# Table: Young's modulus, minimum optical phonon frequency and bulk modulus of crystals of space group P2_1/c

You'll find 13 crystals of space group P2_1/c listed below together with their Young's modulus, minimum optical phonon frequency and bulk modulus, each calculated with MACE-MPA-0 using MACE 0.3.16.

```json
[
  {"crystal": "LuScAl2O6", "Young's modulus (GPa)": 173.43, "min. optical phonon at Γ (cm⁻¹)": -117.49, "bulk modulus (GPa)": 146},
  {"crystal": "TiTaO4", "Young's modulus (GPa)": 222.37, "min. optical phonon at Γ (cm⁻¹)": -114.85, "bulk modulus (GPa)": 229},
  {"crystal": "Ca2Bi2O5", "Young's modulus (GPa)": 48.13, "min. optical phonon at Γ (cm⁻¹)": -104.30, "bulk modulus (GPa)": 45},
  {"crystal": "BaSc2ZrO6", "Young's modulus (GPa)": 102.59, "min. optical phonon at Γ (cm⁻¹)": -79.16, "bulk modulus (GPa)": 98},
  {"crystal": "TiMnS4", "Young's modulus (GPa)": 70.66, "min. optical phonon at Γ (cm⁻¹)": -63.20, "bulk modulus (GPa)": 33},
  {"crystal": "SnPTe3", "Young's modulus (GPa)": 22.99, "min. optical phonon at Γ (cm⁻¹)": 23.53, "bulk modulus (GPa)": 20},
  {"crystal": "ZnAg2O2", "Young's modulus (GPa)": 32.02, "min. optical phonon at Γ (cm⁻¹)": 32.56, "bulk modulus (GPa)": 74},
  {"crystal": "BaPO3", "Young's modulus (GPa)": 41.32, "min. optical phonon at Γ (cm⁻¹)": 52.52, "bulk modulus (GPa)": 37},
  {"crystal": "La2MgZrO6", "Young's modulus (GPa)": 172.66, "min. optical phonon at Γ (cm⁻¹)": 79.03, "bulk modulus (GPa)": 135},
  {"crystal": "La2ScAlO6", "Young's modulus (GPa)": 231.81, "min. optical phonon at Γ (cm⁻¹)": 86.58, "bulk modulus (GPa)": 173},
  {"crystal": "La2ScGaO6", "Young's modulus (GPa)": 192.88, "min. optical phonon at Γ (cm⁻¹)": 86.99, "bulk modulus (GPa)": 159},
  {"crystal": "MnIrS4", "Young's modulus (GPa)": 260.73, "min. optical phonon at Γ (cm⁻¹)": 124.47, "bulk modulus (GPa)": 176},
  {"crystal": "IrRuO4", "Young's modulus (GPa)": 310.52, "min. optical phonon at Γ (cm⁻¹)": 151.56, "bulk modulus (GPa)": 270}
]
```

On the whole, crystals with a higher bulk modulus also have a higher Young's modulus, though not without exceptions. There are exceptions, such as ZnAg2O2 compared with TiMnS4. The bulk modulus is higher for ZnAg2O2, at 74 GPa rather than 33 GPa, and yet the Young's modulus is lower, at 32.02 GPa rather than 70.66 GPa. The Young's modulus ranges from 22.99 GPa for SnPTe3 up to 310.52 GPa for IrRuO4. The negative entries in the phonon table are imaginary frequencies written as negative numbers. Wherever one appears, the structure isn't stable in this form. It is worth keeping in mind that some of these crystals exist only on paper, and calculations of this sort don't reveal which can be made.